## Point defects in crystals that contain molybdenum: distance to the site's neighbours, change in volume per atom and gap between filled and empty levels

For 7 point defects in crystals that contain molybdenum, the distance to the site's neighbours, change in volume per atom and gap between filled and empty levels below were calculated with HSE06 in the unnamed code.

```
crystal,crystal structure,defect,mean distance to neighbours (Å),change in volume (%),gap between filled and empty levels (eV)
BaMoO4,I4_1/a,12.5% Sr,2.692,-1.5,5.7
Mo3Te4,R-3,"P-doped, cell of 28 atoms",2.428,-1.3,0.0
MgMoO4,C2/m,"Ta-doped, cell of 24 atoms",1.843,1.1,1.4
NiMoO4,P2/c,"F-doped, cell of 24 atoms",2.088,1.3,1.3
Sr3MoO6,P2_1/c,"Se-doped, cell of 40 atoms",2.651,4.1,3.0
CaMoO4,I4_1/a,"P-doped, cell of 24 atoms",2.231,7.9,1.6
MoBi6O12,R-3,4.17% S,2.633,9.7,3.0
```

Crystals with a larger gap between filled and empty levels mostly have a larger distance to the site's neighbours. One exception: Ta-doped MgMoO4 has a larger gap between filled and empty levels than P-doped Mo3Te4 (1.4 eV against 0.0 eV), while its distance to the site's neighbours is smaller (1.843 Å against 2.428 Å). The distance to the site's neighbours is largest for BaMoO4 with 12.5% Sr (2.692 Å) and smallest for Ta-doped MgMoO4 (1.843 Å).